**Crystals that contain nickel: calculated Fermi velocity and density of states near the Fermi level**

We calculated the Fermi velocity and density of states near the Fermi level for 7 crystals that contain nickel and collected the results in the table below. The method was SCAN, and the program was VASP 6.6.1. Before these calculations, the crystal structures had been relaxed with PBEsol. We did not calculate the mean atomic mass. It came straight from the formula of each crystal.

| crystal | mean Fermi velocity (×10⁵ m/s) | DOS within 0.2 eV of the Fermi level (states/eV per atom) | mean atomic mass (u) |
|---|---|---|---|
| NiSi (Pmmn) | 6.17 | 0.3 | 43 |
| NiSi2 (fluorite) | 6.79 | 0.3 | 38 |
| NiMo2 (fluorite) | 3.56 | 1.2 | 84 |
| AlNiCu2 (P2/m) | 5.61 | 0.4 | 53 |
| Hf2NiCu (Amm2) | 2.35 | 0.9 | 120 |
| NiPdSiGe (Pmm2) | 6.83 | 0.3 | 66 |
| Ni2PdSn (Heusler) | 6.04 | 0.6 | 86 |

The Fermi velocity and the density of states near the Fermi level tended to move in opposite directions. Crystals whose Fermi velocity was higher mostly had a density of states near the Fermi level that was lower. The trend did not hold for every pair. NiMo2 had the higher Fermi velocity (3.56 ×10⁵ m/s against 2.35 ×10⁵ m/s), yet its density of states near the Fermi level (1.2 states/eV per atom) was higher than that of Hf2NiCu (0.9 states/eV per atom). Averaged over the 3 crystals that contain silicon, the Fermi velocity was 6.60 ×10⁵ m/s. Averaged over the others, it was 4.39 ×10⁵ m/s. The highest Fermi velocity in the table belonged to NiPdSiGe, with 6.83 ×10⁵ m/s, and the lowest to Hf2NiCu, with 2.35 ×10⁵ m/s.